We computed the transverse speed of sound and Young's modulus of 17 crystals of space group C2/m with EAM in LAMMPS. The values are listed below. No calculation is needed for the mean atomic mass, which follows from the formula.

```
crystal      mean atomic mass (u)  transverse speed of sound (km/s)  Young's modulus (GPa)
Ni2AgAu                       106                              1.74                  100.9
AgAuPt2                       174                              1.58                  129.0
Fe2CoNi3Pd2                    70                              2.36                  140.8
Co2Ni4Pt3                     104                              1.99                  157.9
Co3Pt2                        113                              1.96                  160.1
Ni4Pd                          68                              2.54                  165.2
FeNi2Mo2                       73                              2.68                  171.7
Co2NiPt3                      127                              1.97                  174.9
FeCo6Pt7                      127                              1.99                  178.0
CoNiCu                         60                              2.81                  183.2
Ta4Co7Ni                      100                              2.36                  188.9
FeNi6                          58                              2.95                  200.2
Ag3W5                         155                              2.39                  233.3
Ta2W2Mo3                      145                              2.77                  297.1
TiW4                          157                              2.79                  318.0
TaW2Mo2                       148                              2.84                  319.3
TiW6                          164                              2.81                  342.2
```

Looking down the table, one sees that the Young's modulus mostly follows the transverse speed of sound: crystals with a higher transverse speed of sound usually have a higher Young's modulus. A comparison of Fe2CoNi3Pd2 with Co2NiPt3 runs against this tendency: Fe2CoNi3Pd2 has a higher transverse speed of sound (2.36 km/s against 1.97 km/s), and yet its Young's modulus, 140.8 GPa, is lower than the 174.9 GPa of Co2NiPt3. Averaged over the 5 crystals that contain platinum, the transverse speed of sound is 1.90 km/s. For the others, the mean is 2.59 km/s.